For 18 crystals of three elements, the effective hole mass and formation energy come from calculations with r2SCAN+D4 in VASP. The table collects them.

```
crystal          hole mass (mₑ)  formation energy (eV/atom)
K4Br3Cl (Im-3m)           1.095                     -2.0944
MgZn3S4 (P3m1)            0.539                     -1.1861
Ag3PO3 (R3c)              0.597                     -1.0114
MgZn3Se4 (P3m1)           0.381                     -0.9871
MgHgS2 (P-4m2)            0.417                     -0.9660
Al4Se3S (P3m1)            0.571                     -0.8720
Ag3AsO3 (R3c)             1.085                     -0.6946
In4Se3S (P3m1)            0.266                     -0.6835
MgZn3Te4 (P3m1)           0.310                     -0.6625
InBiS3 (R3m)              0.821                     -0.6248
InBiSe3 (R3m)             0.553                     -0.5500
InSbSe3 (R3m)             0.545                     -0.4772
Si4Se7S (P3m1)            0.401                     -0.4227
SiTeS (Ima2)              1.001                     -0.4013
BiSbSe3 (R3m)             0.288                     -0.3496
InBiTe3 (R3m)             0.428                     -0.3202
Si2Te3S (Cm)              1.431                     -0.2181
Zn2IN (P3m1)              0.236                     -0.1203
```

The largest effective hole mass belongs to Si2Te3S, at 1.431 mₑ. The smallest belongs to Zn2IN, at 0.236 mₑ. Here the formation energy and the effective hole mass seem unrelated. Neither tracks the other in a clear way. With almost equal formation energies (-0.6946 eV/atom and -0.6835 eV/atom), Ag3AsO3 and In4Se3S still differ clearly in effective hole mass: 1.085 mₑ against 0.266 mₑ.